This table collects calculated values of density and mean nearest-neighbour distance for 7 crystals of space group P-4m2. The calculations used PET-MAD-S 1.6+D3(BJ) as implemented in UPET 0.3.1. The mean atomic mass in the table comes from the chemical formula, not from the calculations.

```json
[
  {"crystal": "Zr3HfO8", "mean atomic mass (u)": 48.35, "density (g/cm³)": 7.2, "mean nearest-neighbour distance (Å)": 2.0666},
  {"crystal": "GaIn7Sb8", "mean atomic mass (u)": 115.47, "density (g/cm³)": 5.7, "mean nearest-neighbour distance (Å)": 2.7882},
  {"crystal": "CuAgI2", "mean atomic mass (u)": 106.30, "density (g/cm³)": 5.8, "mean nearest-neighbour distance (Å)": 2.6504},
  {"crystal": "ZrHfS4", "mean atomic mass (u)": 66.33, "density (g/cm³)": 5.4, "mean nearest-neighbour distance (Å)": 2.5057},
  {"crystal": "Al2AsP", "mean atomic mass (u)": 39.96, "density (g/cm³)": 3.1, "mean nearest-neighbour distance (Å)": 2.3920},
  {"crystal": "B2SbP", "mean atomic mass (u)": 43.59, "density (g/cm³)": 5.0, "mean nearest-neighbour distance (Å)": 2.0632},
  {"crystal": "In2SbAs", "mean atomic mass (u)": 106.58, "density (g/cm³)": 5.7, "mean nearest-neighbour distance (Å)": 2.6921}
]
```

The mean nearest-neighbour distance and the mean atomic mass mostly rise together in this table. Compare Al2AsP with Zr3HfO8. The mean nearest-neighbour distance is 2.3920 Å for Al2AsP and 2.0666 Å for Zr3HfO8. The mean atomic mass, however, is 39.96 u for Al2AsP and 48.35 u for Zr3HfO8, so it is lower for Al2AsP. At 2.7882 Å, the mean nearest-neighbour distance of GaIn7Sb8 is the largest in the table. At the other end stands B2SbP, with 2.0632 Å.